In the following table you will find 11 films with (110) faces together with their ionisation energy, minimum direct gap and electron affinity. All of these numbers were calculated with PBE in GPAW 26.7.0.

| crystal | crystal structure | film | ionisation energy (eV) | minimum direct gap (eV) | electron affinity (eV) |
|---|---|---|---|---|---|
| ZrHfO4(110) | I4_1/a | 3.6 Å | 6.20 | 3.8 | 2.50 |
| ZrO2(110) | I4_1/amd | 7.1 Å | 5.90 | 3.2 | 2.67 |
| CsTl2I3(110) | – | 10 Å, Tl at the surface | 5.60 | 2.1 | 3.83 |
| SiC(110) | zinc blende | 13.9 Å, H-capped | 5.06 | 1.7 | 3.38 |
| CuBr(110) | zinc blende | 6.1 Å | 5.21 | 1.4 | 4.05 |
| SiGe(110) | zinc blende | 7.9 Å, H-capped | 4.62 | 1.3 | 3.35 |
| AlSb(110) | zinc blende | 11.0 Å | 4.85 | 1.2 | 4.26 |
| ZnO(110) | – | 10 Å, Zn at the surface | 5.99 | 1.1 | 4.85 |
| Pb3SeS2(110) | I4/mmm | 9.1 Å | 4.48 | 0.8 | 3.65 |
| SiGeSn2(110) | Imm2 | 12.4 Å, H-capped | 4.65 | 0.6 | 4.07 |
| Ge(110) | diamond | 14.3 Å, H-capped | 4.35 | 0.6 | 3.94 |

Of the crystals in the table, 3 contain oxygen. Their mean minimum direct gap is 2.7 eV, while the others average 1.2 eV. As a tendency, the minimum direct gap and the ionisation energy rise together in this table. SiC(110) and ZnO(110) go against this: with 1.7 eV against 1.1 eV, SiC(110) has the larger minimum direct gap, while its ionisation energy (5.06 eV) is lower than that of ZnO(110) (5.99 eV).